### Table of defect formation energy, gap between filled and empty levels and outward shift of the neighbours for oxygen vacancies

This page collects defect formation energy, gap between filled and empty levels and outward shift of the neighbours for 12 oxygen vacancies. All values come from PBE calculations in the unnamed code.

```
crystal     crystal structure                                                     defect  defect formation energy (eV)  gap between filled and empty levels (eV)  mean outward shift of neighbours (Å)
Sr3As2O8                 R-3m                  O vacancy (3-fold site), cell of 51 atoms                           2.7                                     3.137                                 −0.13
Sc2AsPO8                I-4m2                  O vacancy (next to 1 P), cell of 47 atoms                           4.5                                     2.686                                 −0.14
NbPO5                  P4/nmm                  O vacancy (next to 1 P), cell of 27 atoms                           4.4                                     2.501                                 −0.26
Be2Al3GaO8                 Pm                  O vacancy (site 5 of 8), cell of 41 atoms                           6.2                                     2.043                                  0.04
In4AsPO10                  P1                 O vacancy (site 5 of 10), cell of 31 atoms                           2.3                                     1.550                                 −0.24
Ga3InO6                    R3                  O vacancy (site 2 of 2), cell of 39 atoms                           3.7                                     1.489                                 −0.07
ScAgO2               P6_3/mmc                                O vacancy, cell of 31 atoms                           4.4                                     1.434                                 −0.10
TaCuO3                   Cmcm                  O vacancy (2-fold site), cell of 29 atoms                           5.3                                     1.317                                  0.12
ZnCd3O4                 P-43m                                O vacancy, cell of 31 atoms                           2.3                                     1.051                                 −0.10
Zr3Hf3N4O6                 Cm                  O vacancy (site 2 of 6), cell of 31 atoms                           6.4                                     0.824                                  0.01
Na2CoSnO4                C2/m  O vacancy (next to 2 Co, 3 Na and 1 Sn), cell of 31 atoms                           3.8                                     0.405                                  0.03
Mn5O8                    C2/m                  O vacancy (site 2 of 3), cell of 25 atoms                           0.9                                     0.000                                  0.06
```

At the top of the range for outward shift of the neighbours stands the O vacancy in TaCuO3 with 0.12 Å. At the bottom stands the O vacancy in NbPO5 with −0.26 Å. In most cases, a larger gap between filled and empty levels goes together with a smaller outward shift of the neighbours. The tendency does not hold for the O vacancy in Be2Al3GaO8 and the O vacancy in ZnCd3O4. With 2.043 eV against 1.051 eV, the O vacancy in Be2Al3GaO8 has the larger gap between filled and empty levels, yet its outward shift of the neighbours (0.04 Å) is larger than that of the O vacancy in ZnCd3O4 (−0.10 Å). A mean outward shift of the neighbours of −0.21 Å holds for the 3 crystals that contain phosphorus, against −0.02 Å for the remaining ones.

All defects here carry no charge. We take their energies for atoms exchanged with the pure elements.